## Formation energy and volume per atom for a set of crystals that contain yttrium

Values of formation energy and volume per atom for 19 crystals that contain yttrium are given below. They were calculated with VASP 6.6.1 at the PBE level. The atomic mass column is taken from the formula. It was not calculated.

```
crystal      structure  formation energy (eV/atom)  mean atomic mass (u)  volume per atom (Å³)
LuYO3            P-3m1                      -3.577                    62                  13.2
LaY2ScO6            R3                      -3.508                    46                  14.5
La2YAlO6        P4/mmm                      -3.099                    49                  13.6
Sr2YSbO6          I4/m                      -2.692                    48                  14.5
Y2MnFeO6        P4/mmm                      -2.319                    38                  10.9
YAlBi2O6        P4/mmm                      -1.819                    63                  13.6
YScAl2N4          R-3m                      -1.344                    30                  10.8
YAl3N4            R-3m                      -1.138                    28                  10.0
Y3Ni4Ge2Sn2       Immm                      -0.616                    80                  18.4
YAl2Ga4SbN8      I-4m2                      -0.476                    41                  13.1
TmYFe4Ge4       P4/mmm                      -0.452                    77                  16.0
Dy2Y2Ga5Co9       R-3m                      -0.376                    77                  15.1
Y5GaCo5           Cmcm                      -0.300                    74                  19.2
YFe6Ge6           Cmcm                      -0.278                    66                  14.2
Y2MnC4            Ibam                      -0.275                    40                  13.1
YGaIn3N5           R3m                      -0.254                    57                  15.7
NaY2Zn8In         Pmm2                      -0.223                    70                  19.4
Y3Mn3Ga           Cmcm                      -0.040                    72                  20.6
YFe7Co3           R-3c                       0.162                    60                  13.6
```

The volume per atom and the mean atomic mass tend to increase together in this table. Compare LaY2ScO6 with LuYO3. The volume per atom is 14.5 Å³ for LaY2ScO6 and 13.2 Å³ for LuYO3. The mean atomic mass is 46 u for LaY2ScO6 and 62 u for LuYO3, so LaY2ScO6 has the lower mean atomic mass despite its larger volume per atom. The volume per atom is 13.2 Å³ for LuYO3 and 13.1 Å³ for Y2MnC4, almost equal. The mean atomic mass, however, is 62 u and 40 u. The mean volume per atom is 12.2 Å³ for crystals that contain aluminium, of which there are 5. For the rest it is 15.6 Å³. The volume per atom ranges from 10.0 Å³ for YAl3N4 to 20.6 Å³ for Y3Mn3Ga.